Calculated work function and density of states near the Fermi level for films with (11-20) faces that contain copper

For 8 films with (11-20) faces that contain copper, the work function and density of states near the Fermi level were calculated with r2SCAN using VASP, and the results are collected below. All calculations start from structures that had already been relaxed with PBEsol.

| crystal | crystal structure | film | work function (eV) | DOS within 0.2 eV of the Fermi level (states/eV per atom) |
|---|---|---|---|---|
| NiCu3(11-20) | R-3m | 5.0 Å | 4.3 | 0.50 |
| Al5NiCuPt2(11-20) | P3m1 | 8.1 Å | 4.6 | 0.49 |
| CuAg(11-20) | P3m1 | 6.9 Å | 4.2 | 0.27 |
| La3Cu4Hg2(11-20) | – | 8 Å, Cu at the surface | 3.2 | 0.92 |
| AlCu(11-20) | – | 8 Å, Al at the surface | 4.2 | 0.35 |
| NiCu(11-20) | WC type | 7.4 Å | 4.4 | 0.74 |
| SrGaCu2(11-20) | R-3m | 6.4 Å | 3.5 | 0.63 |
| ZnCuSe2(11-20) | R3m | 7.8 Å | 5.8 | 0.53 |

The largest work function belongs to ZnCuSe2(11-20), and the smallest to La3Cu4Hg2(11-20). Sorting the crystals by density of states near the Fermi level does not bring any clear order into the work function.